## Longitudinal speed of sound, effective hole mass, volume per atom and elastic constant C12 of crystals of three elements

Here are 9 crystals of three elements, with their longitudinal speed of sound, effective hole mass, volume per atom and elastic constant C12 as calculated with WC using SIESTA.

```
crystal	structure	longitudinal speed of sound (km/s)	hole mass (mₑ)	volume per atom (Å³)	C12 (GPa)
Sc2GaN3	I4/mmm	8.78	0.34	10.799	65.19
CaMg2As2	P-3m1	5.52	0.23	23.221	36.37
HfCdN2	I4_1/amd	5.46	0.56	12.589	174.32
TaFeSb	half-Heusler	5.32	0.93	17.227	112.82
Al2SbAs	P3m1	5.11	0.22	26.378	40.87
Sn2SeO3	R-3m	4.74	1.88	17.318	41.61
CaMg2Sb2	P-3m1	4.50	0.20	28.138	28.59
InAlSb2	I-42d	4.07	0.09	32.042	37.78
Cs2BrCl	Heusler	2.89	1.14	35.551	11.92
```

HfCdN2 tops the list for elastic constant C12 with 174.32 GPa, while Cs2BrCl comes last with 11.92 GPa. By and large, the larger the volume per atom, the lower the elastic constant C12.

The tendency has exceptions, among them HfCdN2 and Sc2GaN3. Although the volume per atom of HfCdN2 is larger, at 12.589 Å³ against 10.799 Å³, its elastic constant C12 is higher: 174.32 GPa against 65.19 GPa. Take TaFeSb and Sn2SeO3. Their volumes per atom almost coincide at 17.227 Å³ and 17.318 Å³, but their elastic constants C12, 112.82 GPa and 41.61 GPa, are clearly apart.